Crystals with the zinc-blende structure: elastic constant C12 and lattice parameter a

The values in the following table, the elastic constant C12 and lattice parameter a of 15 crystals with the zinc-blende structure, were obtained from PBE calculations in ABINIT.

```
crystal	C12 (GPa)	a (Å)
CdSe	38.92	6.20
CuI	34.33	6.08
AlN	148.74	4.41
CuCl	44.67	5.43
InAs	37.36	6.19
ScN	123.73	4.89
InN	101.25	5.05
AlP	60.87	5.51
GaAs	41.85	5.75
GaSb	31.33	6.22
BP	72.22	4.55
MgSe	38.18	6.00
ZrC	131.37	5.09
HgSe	37.67	6.26
GaN	131.95	4.55
```

On the whole, the lattice parameter a is smaller where the elastic constant C12 is higher, although the rule is not strict. One exception is ZrC, which has a higher elastic constant C12 than BP (131.37 GPa against 72.22 GPa) but a larger lattice parameter a (5.09 Å against 4.55 Å). The comparison of CdSe and CuI gives one more exception, because CdSe has the higher elastic constant C12 (38.92 GPa against 34.33 GPa) and still a lattice parameter a that is larger, namely 6.20 Å for CdSe compared with 6.08 Å for CuI. The highest elastic constant C12 belongs to AlN (148.74 GPa) and the lowest to GaSb (31.33 GPa).